This entry holds the ionisation energy and electron affinity of 13 films with (010) faces that contain oxygen, as calculated with r2SCAN in VASP.

```
crystal,crystal structure,film,ionisation energy (eV),electron affinity (eV)
LiBO2(010),P2_1/c,10.9 Å,6.731,0.735
ScTaO4(010),P-1,5.1 Å,4.027,0.925
NaHO(010),P2_1/m,10.1 Å,4.397,1.122
YScO3(010),P2_1/m,7.5 Å,5.032,1.203
Na3In2CoO6(010),C2/m,9.4 Å,4.086,2.959
PbSO3(010),P2_1/m,8.1 Å,6.213,3.298
Na3BiO4(010),P2/c,13.4 Å,4.979,3.503
HfMoO5(010),Cm,5.7 Å,7.103,4.546
Cd2Ag3BiO6(010),C2/m,5.1 Å,5.148,4.738
TaVO5(010),P2_1/m,5.6 Å,7.235,4.816
MgV2O6(010),C2/m,3.5 Å,7.776,4.898
TiO2(010),Pbca,13.8 Å,8.119,5.397
ZrGeO4(010),Cmmm,13.4 Å,7.666,5.904
```

Crystals with a larger electron affinity tend to have a higher ionisation energy as well, though not in every case. Compare Na3In2CoO6(010) and LiBO2(010): electron affinity 2.959 eV and 0.735 eV, ionisation energy 4.086 eV and 6.731 eV. Here the crystal with the larger electron affinity has the lower ionisation energy, against the trend. Although Cd2Ag3BiO6(010) and TaVO5(010) share nearly the same electron affinity (4.738 eV, 4.816 eV), they differ clearly in ionisation energy (5.148 eV, 7.235 eV). The electron affinity is largest for ZrGeO4(010), with 5.904 eV, and smallest for LiBO2(010), with 0.735 eV.